### Elastic constant C13, mean nearest-neighbour distance and Young's modulus of crystals of space group I4/mmm

Here we compare 13 crystals of space group I4/mmm by their elastic constant C13, mean nearest-neighbour distance and Young's modulus. All values come from calculations with PET-OMAD-S in UPET.

```
crystal,C13 (GPa),mean nearest-neighbour distance (Å),Young's modulus (GPa)
Zr2HfN3,109,2.2390,363.43
ScZr2C3,94,2.3169,302.38
W2Ge3,130,2.6563,215.11
Nb3Pt4,147,2.7138,163.68
CaFe2As2,59,2.4519,153.00
Al4Pt,71,2.7352,108.94
BaFe2As2,62,2.5079,102.08
Al4Ag3,77,2.8023,89.61
BaCu2Se2,45,2.6469,62.88
Cd5Te4Se,28,2.8999,59.45
SnPb4Se5,10,3.0170,56.66
Mg2Sb,33,2.9276,45.19
Li4AsI,9,2.8015,32.21
```

In most cases, a crystal with a higher elastic constant C13 also shows a higher Young's modulus. Al4Ag3 runs against this tendency: its elastic constant C13 is higher than that of CaFe2As2 (77 GPa against 59 GPa), yet its Young's modulus is lower (89.61 GPa against 153.00 GPa). Nb3Pt4 and Zr2HfN3 also break the tendency: Nb3Pt4 has the higher elastic constant C13, 147 GPa against 109 GPa, but its Young's modulus of 163.68 GPa is lower than the 363.43 GPa of Zr2HfN3.